## Calculated elastic constant C12 and formation energy of crystals of space group Fm-3m that contain nitrogen

Elastic constant C12 and formation energy, calculated with MACE-MPA-0 in MACE, for 8 crystals of space group Fm-3m that contain nitrogen. Values are below.

```
crystal    C12 (GPa)  formation energy (eV/atom)
Ga8PN7        149.96                        0.10
Ni8CN         135.92                        0.10
Co8CN         105.35                        0.09
Mn8CN          54.68                       −0.14
Mg2Sc6N        58.44                       −0.44
Ca6AuSiN2      35.99                       −0.75
Ca6SiBiN2      28.20                       −0.84
Sc7ZrN8       101.48                       −1.97
```

The 3 crystals that contain carbon average 0.02 eV/atom in formation energy. The others average −0.78 eV/atom. Elastic constant C12 and formation energy tend to rise together here. There are exceptions. One case that does not fit: Sc7ZrN8 against Mn8CN. The elastic constant C12 of Sc7ZrN8 is higher (101.48 GPa against 54.68 GPa). Its formation energy is lower (−1.97 eV/atom against −0.14 eV/atom).